**Crystals of space group P3m1 that contain silicon, calculated density of states near the Fermi level and mean nearest-neighbour distance**

Below are density of states near the Fermi level and mean nearest-neighbour distance of 13 crystals of space group P3m1 that contain silicon, all computed with PBEsol in VASP.

| crystal | DOS within 0.2 eV of the Fermi level (states/eV per atom) | mean nearest-neighbour distance (Å) |
|---|---|---|
| CoPtRuSi6 | 0.364 | 2.345 |
| Ni3Si5As | 0.239 | 2.325 |
| Si3Sn | 0.101 | 2.417 |
| Co2Pt2SiGe | 0.677 | 2.360 |
| SiSn2Pb5 | 0.310 | 2.816 |
| MoSi4C5 | 0.167 | 1.899 |
| Ni3Si5P | 0.313 | 2.329 |
| W2Si3C5 | 0.356 | 1.918 |
| CdSiCO | 0.625 | 1.925 |
| Ni3Si5Bi | 0.258 | 2.336 |
| Ni3Si5Sb | 0.224 | 2.334 |
| CoNiOsSi6 | 0.356 | 2.319 |
| FeNi2Ir3Si3 | 0.676 | 2.317 |

The density of states near the Fermi level does not follow the mean nearest-neighbour distance in any clear way. The highest density of states near the Fermi level belongs to Co2Pt2SiGe (0.677 states/eV per atom), the lowest to Si3Sn (0.101 states/eV per atom).